Below: lattice parameter b, formation energy and bulk modulus for 9 crystals of space group P2_1/m that contain germanium, as calculated with PET-MAD-S 1.6 in UPET 0.3.1.

```
crystal   b (Å)  formation energy (eV/atom)  bulk modulus (GPa)
HfTiGe2   3.752                       -0.64               119.2
ZrTiSiGe  3.716                       -0.80               126.2
Ti2SiGe   3.635                       -0.71               130.2
Pt2SiGe   3.621                       -0.58               150.9
PdPtSiGe  3.584                       -0.52               140.0
VMoGe4    3.420                       -0.14               150.6
GeSn2N4   3.311                        0.11               137.9
Ge2SnN4   3.188                       -0.02               161.1
SiGeSnN4  3.117                       -0.37               182.0
```

In most cases, a crystal with a higher bulk modulus showed a smaller lattice parameter b. One case ran the other way: Pt2SiGe, with the higher bulk modulus (150.9 GPa against 137.9 GPa for GeSn2N4), had a lattice parameter b of 3.621 Å, larger than the 3.311 Å of GeSn2N4.